**Table of change in volume per atom and distance to the site's neighbours for point defects in crystals that contain nitrogen**

The table below lists the change in volume per atom and distance to the site's neighbours of 9 point defects in crystals that contain nitrogen. All values were calculated with MACE-MPA-0 in MACE.

```
crystal,crystal structure,defect,change in volume (%),mean distance to neighbours (Å)
Al3BN4,P-43m,"Co-doped, cell of 32 atoms",3.22,2.0196
AlB2N3,I-4m2,"Ge-doped, cell of 30 atoms",0.58,1.8413
HfTi3C2N2,Pmmm,25% O,0.28,2.2686
MgSiN2,P3m1,"Cu-doped, cell of 36 atoms",-1.22,1.9709
Ta2N,CdI2 type,"O-doped, cell of 27 atoms",0.26,2.2354
Si2GeSn3N8,Pm,"Sb-doped, cell of 28 atoms",3.20,1.9872
Ti3CrN4,P4/mmm,"C-doped, cell of 32 atoms",0.09,2.0780
Sc2InN3,P-3m1,"S-doped, cell of 24 atoms",4.12,2.4502
TaNb3V2N6,P3m1,16.7% W,-1.11,2.1634
```

Of all entries, S-doped Sc2InN3 shows the largest change in volume per atom, at 4.12 %, while Cu-doped MgSiN2 shows the smallest change in volume per atom, at -1.22 %. We find no clear connection between the distance to the site's neighbours and the change in volume per atom for these crystals. The distance to the site's neighbours hardly distinguishes Cu-doped MgSiN2 (1.9709 Å) from Sb-doped Si2GeSn3N8 (1.9872 Å), but the change in volume per atom does: -1.22 % against 3.20 %.